Calculated lattice parameter a and formation energy of crystals with the cubic perovskite structure that contain iodine

Below are 10 crystals with the cubic perovskite structure that contain iodine. Their lattice parameter a and formation energy come from calculations with PBEsol in GPAW 26.7.0.

```
crystal  a (Å)  formation energy (eV/atom)
CsSrI3    6.34                      -1.820
CsPbI3    6.24                      -1.170
CsTiI3    5.70                      -1.144
RbSnI3    6.15                      -1.055
KCdI3     5.86                      -1.027
KSnI3     6.11                      -1.021
RbGeI3    5.85                      -0.966
KGeI3     5.81                      -0.940
NaPbI3    6.20                      -0.862
TlPbI3    6.16                      -0.632
```

In the table, the formation energy ranges from -1.820 eV/atom for CsSrI3 to -0.632 eV/atom for TlPbI3. So TlPbI3 has the highest formation energy and CsSrI3 the lowest formation energy. In this table, the formation energy and the lattice parameter a do not seem to be related. The mean formation energy is -1.378 eV/atom for the 3 crystals that contain caesium. It is -0.929 eV/atom for the other crystals.